Crystals that contain indium: band gaps

Calculations with vdW-DF-cx in SIESTA give the band gaps of the 14 crystals that contain indium shown in the table. The crystal structures were relaxed beforehand with PBEsol. The mean atomic mass column is derived from the formula of each crystal, not calculated.

| crystal | mean atomic mass (u) | band gap (eV) |
|---|---|---|
| Al4GaInN6 (Cm) | 31.38 | 2.583 |
| Al2GaInO6 (Cm) | 33.45 | 2.783 |
| Sc4AlInN6 (Cm) | 33.81 | 0.802 |
| AlInO3 (R3c) | 37.96 | 2.437 |
| ScInO3 (R32) | 41.55 | 2.905 |
| AlGaIn2O6 (R3) | 42.23 | 2.129 |
| InAlN2 (P3m1) | 42.45 | 1.091 |
| Al2GaInS6 (Cm) | 43.09 | 0.978 |
| Y2AlIn2N5 (R-3m) | 50.45 | 1.363 |
| Al2GaInSe6 (Cm) | 71.23 | 0.515 |
| In2Ag3BiO6 (C2/m) | 71.52 | 1.852 |
| In5SbP4 (R3m) | 81.98 | 0.000 |
| In4CuAu (I422) | 119.97 | 0.000 |
| LuIn2Pt (P4/mmm) | 149.92 | 0.000 |

A higher mean atomic mass mostly goes with a smaller band gap in this table. Compare In2Ag3BiO6 and Sc4AlInN6: the mean atomic mass is 71.52 u for In2Ag3BiO6 and 33.81 u for Sc4AlInN6, so In2Ag3BiO6 has the higher mean atomic mass. Its band gap, however, is larger: 1.852 eV against 0.802 eV. In the series Al2GaInO6 2.783 eV, Al2GaInS6 0.978 eV, Al2GaInSe6 0.515 eV, one element moves down a group of the periodic table, and the band gap falls at each step.

Calculations of this type do not establish that all of these crystals can be made, and some have never been more than a model.